Each row of the table is one of 11 crystals of space group P-6m2 that contain sulfur. The columns give the lattice parameter a, elastic constant C11 and elastic constant C33. All entries were obtained with GFN1-xTB in tblite 0.8.0.

```
crystal    a (Å)  C11 (GPa)  C33 (GPa)
TaW2MoS8    3.22     176.57       88.8
HfW3S8      3.30     165.63       76.9
WSeS        3.24     195.57       83.6
NbWMo2S8    3.24     153.68       90.6
HfW3Se4S4   3.34     156.39       79.4
NbW3S8      3.21     179.94       85.7
TaMo3S8     3.27     149.48       86.8
Ti3SeS2     3.33     113.44      187.1
TaW3S8      3.21     190.81       85.9
TaWMo2S8    3.24     162.99       89.3
NbW2MoS8    3.22     167.36       88.2
```

The highest elastic constant C11 in the table belongs to WSeS, with 195.57 GPa. The lowest belongs to Ti3SeS2, with 113.44 GPa. The lattice parameter a and the elastic constant C11 tend to move in opposite directions. This holds for most entries. HfW3S8 and NbWMo2S8 go against this tendency. HfW3S8 has the larger lattice parameter a, 3.30 Å against 3.24 Å. Yet its elastic constant C11 is higher, 165.63 GPa against 153.68 GPa.